### On the distance to the site's neighbours, substitution energy and change in volume per atom of point defects in crystals that contain nitrogen

The distance to the site's neighbours, substitution energy and change in volume per atom of 12 point defects in crystals that contain nitrogen were calculated with PET-OMat-S by means of UPET 0.3.1. The values are reported in the table below.

```
crystal    crystal structure                      defect  mean distance to neighbours (Å)  substitution energy (eV)  change in volume (%)
In5P3N2                  R3m  Ru-doped, cell of 30 atoms                           1.8792                       0.5                 −2.17
Al2GaInN4              P-42m  Mg-doped, cell of 32 atoms                           2.0623                      −0.8                 −0.97
Ga4AsN3                P-43m  Si-doped, cell of 32 atoms                           1.9333                      −0.6                 −0.68
Ge2SiN4                   Pm  Al-doped, cell of 28 atoms                           1.8344                      −1.5                  0.21
Co3CuN                 Pm-3m   B-doped, cell of 40 atoms                           1.8910                       0.8                  0.34
YScIn2N4                R-3m  Hf-doped, cell of 32 atoms                           2.2471                       0.2                  0.39
YN                 rock salt  La-doped, cell of 54 atoms                           2.5311                       1.3                  0.99
Mg3BN3              P6_3/mmc  Zn-doped, cell of 56 atoms                           1.7972                       3.4                  1.62
HfSiN2O                 P2_1  Ga-doped, cell of 30 atoms                           1.8990                       3.3                  2.95
Ti5C2N3                 C2/m  Pb-doped, cell of 30 atoms                           2.2837                       9.1                  3.42
Si3Ge3N8                 P-6  Sb-doped, cell of 28 atoms                           1.9810                       5.7                  4.21
YScInN3                   Cm   S-doped, cell of 24 atoms                           2.5513                       0.8                  4.48
```

At one end of the range lies S-doped YScInN3, with a change in volume per atom of 4.48 %, and at the other end lies Ru-doped In5P3N2, with a change in volume per atom of −2.17 %. Crystals with a higher substitution energy tend to have a larger change in volume per atom as well. Comparison of Zn-doped Mg3BN3 with S-doped YScInN3 shows a departure from this pattern. The substitution energy of Zn-doped Mg3BN3 is higher (3.4 eV compared with 0.8 eV), whereas its change in volume per atom is smaller (1.62 % compared with 4.48 %).

Energies are given for neutral defects. The pure elements serve as the reservoirs with which atoms are exchanged.